The table below lists the mean nearest-neighbour distance, surface energy and work function of 15 films with (11-20) faces, which I calculated with PBEsol in GPAW 26.7.0.

```
crystal         crystal structure    film  mean nearest-neighbour distance (Å)  surface energy (J/m²)  work function (eV)
KPtS6I(11-20)                P312   9.2 Å                                2.360                  0.140                 5.2
S(11-20)                    Pm-3m   5.3 Å                                2.413                  0.241                 5.2
Ge7C(11-20)                  P3m1   5.7 Å                                2.270                  0.566                 4.6
Pb2SeS(11-20)                R-3m   6.4 Å                                2.889                  0.610                 4.4
Si3C(11-20)                   R3m  10.0 Å                                2.004                  0.975                 4.7
SiGeC(11-20)                 P3m1   4.9 Å                                1.962                  1.307                 4.9
Al4CuRu(11-20)               R-3m   4.1 Å                                2.440                  1.533                 4.4
Ti2SiGe(11-20)              P-6m2   5.2 Å                                2.512                  1.814                 3.9
TaSiC2(11-20)              P6_3mc   8.0 Å                                1.907                  2.062                 4.0
Ti(11-20)                  P6/mmm   9.0 Å                                2.636                  2.224                 4.5
WSiC2(11-20)                 P3m1   9.3 Å                                1.897                  2.258                 4.6
FeNi(11-20)               WC type   7.4 Å                                2.421                  2.638                 4.3
TaNbC2(11-20)               P-6m2   9.1 Å                                2.152                  2.778                 4.0
ZrTaC2(11-20)                R-3m   4.8 Å                                2.178                  3.734                 3.8
TiTaC2(11-20)                R-3m   9.3 Å                                2.124                  3.908                 4.1
```

Crystals with a higher surface energy mostly had a smaller work function. FeNi(11-20) and Ti2SiGe(11-20) did not fit this. The surface energy of FeNi(11-20) was higher (2.638 J/m² against 1.814 J/m²), but its work function was larger, 4.3 eV against 3.9 eV. The comparison of WSiC2(11-20) with Pb2SeS(11-20) was one more case that did not follow the trend. The surface energy was higher for WSiC2(11-20), at 2.258 J/m² compared with 0.610 J/m² for Pb2SeS(11-20), yet the work function of WSiC2(11-20) was larger, at 4.6 eV compared with 4.4 eV. Averaged over the 4 crystals that contain tantalum, the surface energy was 3.120 J/m². For the others the mean was 1.301 J/m².